Using UPET 0.3.1 and PET-MAD-S 1.6, we obtained the Debye temperature and estimated Vickers hardness of 14 crystals that contain indium, listed in the table that follows.

```
crystal,structure,elastic Debye temperature (K),estimated Vickers hardness (GPa)
AlIn3Sb3As,R3m,215,3.36
Ga3In3Sb5As,Cm,223,3.74
InAs,zinc blende,225,3.54
AlIn3Sb2P2,Amm2,250,3.91
AlGaInSb2P,C222_1,271,4.48
In6AsP5,C222,272,4.33
AlInSbP,Pmm2,275,4.21
Ga2In2SbP3,R3m,286,4.65
Ga3InSb2P2,Fmm2,287,5.04
Al2Ga2InAs5,Cm,321,5.60
In2PN,Pmc2_1,324,5.98
Ga3In2As2N3,C2,387,8.36
Al6In2As5N3,Pm,412,7.41
Al4In2PN5,P3m1,512,9.07
```

Broadly, where the Debye temperature is higher, the estimated Vickers hardness is higher too. Compare AlInSbP and AlGaInSb2P. AlInSbP has the higher Debye temperature, 275 K against 271 K, yet the estimated Vickers hardness of AlInSbP, at 4.21 GPa, is lower than the 4.48 GPa of AlGaInSb2P.